## Calculated formation energy, longitudinal speed of sound and Young's modulus for crystals of three elements

I ran MACE-MPA-0 calculations in MACE 0.3.16 for 9 crystals of three elements. The table gives their formation energy, longitudinal speed of sound and Young's modulus.

\begin{tabular}{lrrr}
\hline
crystal & formation energy (eV/atom) & longitudinal speed of sound (km/s) & Young's modulus (GPa) \\
\hline
Fe2CoNi9 (Cmmm) & -0.05 & 6.4 & 271 \\
Ru2SiGe (Pmn2\_1) & -0.44 & 6.2 & 273 \\
CoPdSi2 (Pmn2\_1) & -0.50 & 6.2 & 186 \\
HfCr3N4 (Cmmm) & -0.75 & 6.1 & 208 \\
CoNiCu2 (Pmmm) & 0.12 & 5.3 & 179 \\
ScNi4Pt (Cmmm) & -0.38 & 5.3 & 194 \\
CdPb3S4 (Pm-3m) & -0.49 & 3.5 & 63 \\
Cd2TeSe (R3m) & -0.55 & 3.2 & 35 \\
Zn3Ag3Sn2 (Pm) & 0.03 & 2.9 & 30 \\
\hline
\end{tabular}

Crystals with a higher longitudinal speed of sound mostly have a higher Young's modulus as well. It is a tendency, not a strict rule. Against this, CoPdSi2 has a higher longitudinal speed of sound than HfCr3N4 (6.2 km/s against 6.1 km/s). Its Young's modulus, 186 GPa, is lower than that of HfCr3N4, 208 GPa.